### Density and volume per atom for a set of crystals of space group P6_3/mmc that contain cadmium

The table below lists the density and volume per atom of 10 crystals of space group P6_3/mmc that contain cadmium, as calculated with PET-OMat-S in UPET 0.3.1. The values of the mean atomic mass follow directly from the chemical formula and are not calculated results.

```
crystal	mean atomic mass (u)	density (g/cm³)	volume per atom (Å³)
CsCdBr3	97	4.3	37.6
In3Cd	114	7.1	26.6
Sc3Cd	62	4.4	23.1
MgCd3	90	6.8	22.0
ScCd3	96	7.3	21.7
CdAg2	109	9.0	20.2
CdCuP	69	6.6	17.4
CdO	64	6.6	16.1
Ti2CdC	55	6.0	15.2
Ga2Cd4O7	54	6.2	14.3
```

The smallest volume per atom is obtained for Ga2Cd4O7, with 14.3 Å³, and the largest for CsCdBr3, with 37.6 Å³. Crystals with a higher mean atomic mass mostly have a larger volume per atom as well. An exception is found in CdAg2 and Sc3Cd: CdAg2 has the higher mean atomic mass of the two (109 u against 62 u), yet its volume per atom is smaller than that of Sc3Cd (20.2 Å³ against 23.1 Å³). A similar mean atomic mass does not imply a similar volume per atom: CsCdBr3 and ScCd3, at 97 u and 96 u, have a volume per atom of 37.6 Å³ and 21.7 Å³ respectively.